Crystals of space group I4mm, calculated maximum atomic spin moment, degree of spin polarisation near the Fermi level, mean nearest-neighbour distance and density of states near the Fermi level

Below are maximum atomic spin moment, degree of spin polarisation near the Fermi level, mean nearest-neighbour distance and density of states near the Fermi level of 8 crystals of space group I4mm. We calculated them with VASP at the PBEsol level.

| crystal | max. spin moment of an atom (μB) | degree of spin polarisation (%) | mean nearest-neighbour distance (Å) | DOS within 0.2 eV of the Fermi level (states/eV per atom) |
|---|---|---|---|---|
| CaCo2AsP | 0.547 | 26.32 | 2.383 | 0.567 |
| Fe2Co2Ni | 2.552 | 74.08 | 2.399 | 1.254 |
| Fe4Ni3 | 2.500 | 23.82 | 2.439 | 0.810 |
| ScMn2AlAs | 2.092 | 3.89 | 2.492 | 0.654 |
| GdAl3Cu | 6.821 | 15.59 | 2.514 | 0.277 |
| CsFe2SiAs | 1.338 | 67.17 | 2.543 | 0.843 |
| EuIrGe3 | 6.469 | 71.95 | 2.565 | 1.090 |
| EuPtGe3 | 6.512 | 59.02 | 2.610 | 0.786 |

Of all entries, Fe2Co2Ni has the highest density of states near the Fermi level, 1.254 states/eV per atom. GdAl3Cu has the lowest one, 0.277 states/eV per atom. Where the density of states near the Fermi level is higher, the degree of spin polarisation near the Fermi level is usually higher too. Fe4Ni3 breaks the pattern when set beside CaCo2AsP. Its density of states near the Fermi level is higher (0.810 states/eV per atom against 0.567 states/eV per atom). Its degree of spin polarisation near the Fermi level, however, is lower (23.82 % against 26.32 %). The mean density of states near the Fermi level is 0.969 states/eV per atom for the 3 crystals that contain iron. It is 0.675 states/eV per atom for all other entries.